The table below lists the elastic constant C11 and lattice parameter a of 11 crystals of space group P3m1 that contain nitrogen, which I calculated with r2SCAN in VASP 6.6.1.

```
crystal  C11 (GPa)  a (Å)
YGaN2        200.0  3.537
Al2PN        210.6  3.463
GaInN2       259.4  3.365
YScInN3      361.4  3.340
ScGa2N3      299.8  3.271
InSiCN       322.5  3.256
YScGaN3      301.6  3.248
YScAlN3      375.4  3.194
AlSiCN       471.5  3.089
GaB2PN2      333.4  3.018
AlBN2        444.6  2.858
```

In this set, the elastic constant C11 is highest for AlSiCN and lowest for YGaN2. Crystals with a higher elastic constant C11 tend to have a smaller lattice parameter a, although the trend is not without exceptions. This does not hold for YScInN3 and YScGaN3. Although the elastic constant C11 of YScInN3 is higher (361.4 GPa compared with 301.6 GPa), its lattice parameter a of 3.340 Å is larger than the 3.248 Å of YScGaN3.